Computed distance to the site's neighbours, gap between filled and empty levels and change in volume per atom across point defects in crystals that contain magnesium

Calculations with r2SCAN+D3(BJ) in VASP give the distance to the site's neighbours, gap between filled and empty levels and change in volume per atom shown here. The set holds 8 point defects in crystals that contain magnesium.

| crystal | crystal structure | defect | mean distance to neighbours (Å) | gap between filled and empty levels (eV) | change in volume (%) |
|---|---|---|---|---|---|
| Mg2Al2Se5 | P-3m1 | In-doped, cell of 36 atoms | 2.582 | 1.57 | 1.37 |
| Mg2H2O3 | P-3m1 | N-doped, cell of 28 atoms | 2.163 | 1.17 | 2.02 |
| MgI2 | CdI2 type | S-doped, cell of 27 atoms | 2.528 | 0.70 | -0.93 |
| Mg8SiGe3 | Pm-3m | Ca-doped, cell of 24 atoms | 2.821 | 0.50 | 2.74 |
| MgZnSe2 | R3m | 25% P | 2.493 | 0.00 | -2.03 |
| MgGeP2 | I-42d | 25% Ag | 2.477 | 0.00 | -1.20 |
| MgZnCl4 | P-4m2 | Li-doped, cell of 24 atoms | 2.315 | 0.00 | -1.39 |
| Mg3ZnO4 | R-3m | 16.7% Al | 1.951 | 0.00 | 0.60 |

The 3 crystals that contain zinc have a mean gap between filled and empty levels of 0.00 eV. The others average 0.79 eV. There is a tendency here. Crystals with a larger gap between filled and empty levels mostly show a larger change in volume per atom too. One exception is In-doped Mg2Al2Se5 compared with Ca-doped Mg8SiGe3. The gap between filled and empty levels of In-doped Mg2Al2Se5 is larger (1.57 eV against 0.50 eV). Its change in volume per atom, 1.37 %, is still smaller than the 2.74 % of Ca-doped Mg8SiGe3.